# Calculated formation energy, minimum direct gap and effective hole mass of crystals of space group P2_1/c

The table holds formation energy, minimum direct gap and effective hole mass for 9 crystals of space group P2_1/c. The values come from r2SCAN calculations run in the unnamed plane-wave code. The formula alone determines the mean atomic mass given in the table.

| crystal | formation energy (eV/atom) | minimum direct gap (eV) | mean atomic mass (u) | hole mass (mₑ) |
|---|---|---|---|---|
| NaSb | −0.4528 | 0.88 | 72 | 0.69 |
| HgP4 | 0.0144 | 0.89 | 65 | 0.31 |
| SrSnS2 | −1.5061 | 1.74 | 68 | 0.31 |
| ZrGeO4 | −2.6678 | 3.20 | 38 | 1.94 |
| BaSnS2 | −1.5270 | 2.08 | 80 | 0.51 |
| ZrHfO4 | −3.7228 | 4.28 | 56 | 2.01 |
| IrSnSe | −0.4580 | 1.02 | 130 | 0.34 |
| HfGeO4 | −2.7118 | 3.33 | 53 | 1.91 |
| ZrTiO4 | −3.4799 | 2.55 | 34 | 2.55 |

Minimum direct gap ranges from 0.88 eV for NaSb to 4.28 eV for ZrHfO4. As a rule, a larger minimum direct gap goes with a lower formation energy, though not in every case.

The tendency fails for HgP4 and NaSb. Although HgP4 has the larger minimum direct gap (0.89 eV against 0.88 eV), its formation energy is higher (0.0144 eV/atom against −0.4528 eV/atom). The 4 crystals that contain oxygen have a mean minimum direct gap of 3.34 eV, the others one of 1.32 eV.